**Band gap and maximum atomic spin moment of crystals that contain sulfur**

Values of band gap and maximum atomic spin moment for 9 crystals that contain sulfur. They were calculated in VASP 6.6.1 with PBE0. The calculations use structures relaxed beforehand with PBE. Mean atomic mass comes from the formula alone, not from the calculations.

```
crystal    structure  band gap (eV)  mean atomic mass (u)  max. spin moment of an atom (μB)
Na5CoSO2      P4/mmm            3.2                    26                              1.94
NaCrP2S7          C2            3.6                    33                              3.00
Cr4AlCuS8      F-43m            2.3                    40                              3.11
ZnCr2S4       spinel            2.4                    43                              3.04
MnZn4S5         P3m1            3.0                    48                              4.48
CrAgS2           R3m            2.4                    56                              3.10
MnCdS2            Cm            3.3                    58                              4.45
MnCd4S5         P3m1            2.4                    66                              4.52
Gd4SeSO4        P2/m            4.3                    80                              6.85
```

A higher mean atomic mass mostly goes with a larger maximum atomic spin moment in this table. ZnCr2S4 goes against this: its mean atomic mass is higher than that of Cr4AlCuS8 (43 u against 40 u), yet its maximum atomic spin moment is smaller (3.04 μB against 3.11 μB).